Mean nearest-neighbour distance, minimum direct gap, effective hole mass and formation energy of crystals that contain sulfur

Listed here are 8 crystals that contain sulfur together with their mean nearest-neighbour distance, minimum direct gap, effective hole mass and formation energy, each obtained from an rVV10 calculation in the unnamed plane-wave code.

| crystal | mean nearest-neighbour distance (Å) | minimum direct gap (eV) | hole mass (mₑ) | formation energy (eV/atom) |
|---|---|---|---|---|
| Zr2Hf3SeS9 (Cm) | 2.58 | 0.9 | 0.72 | −1.658 |
| ZrHf2Se4S2 (Cm) | 2.63 | 1.2 | 0.57 | −1.426 |
| TiSn3Se3S5 (P3m1) | 2.62 | 0.4 | 0.21 | −0.611 |
| InGeSb3S7 (P3m1) | 2.71 | 0.6 | 0.79 | −0.430 |
| PtSn2Se3S3 (Cm) | 2.58 | 0.9 | 0.37 | −0.405 |
| H5C9SClO (P-1) | 1.28 | 1.2 | 5.61 | −0.197 |
| H27C17S (P-1) | 1.14 | 2.5 | 3.23 | −0.188 |
| CS2 (Pnma) | 1.56 | 2.8 | 1.52 | 0.129 |

- On the whole, the minimum direct gap runs against the mean nearest-neighbour distance. Where the mean nearest-neighbour distance is larger, the minimum direct gap is usually smaller.
- Not every pair follows it, however. For ZrHf2Se4S2 the mean nearest-neighbour distance is 2.63 Å and for Zr2Hf3SeS9 it is 2.58 Å, so ZrHf2Se4S2 has the larger mean nearest-neighbour distance, but its minimum direct gap of 1.2 eV is larger than the 0.9 eV found for Zr2Hf3SeS9.
- Of the crystals in the table, InGeSb3S7 has the largest mean nearest-neighbour distance, at 2.71 Å, and H27C17S has the smallest, at 1.14 Å.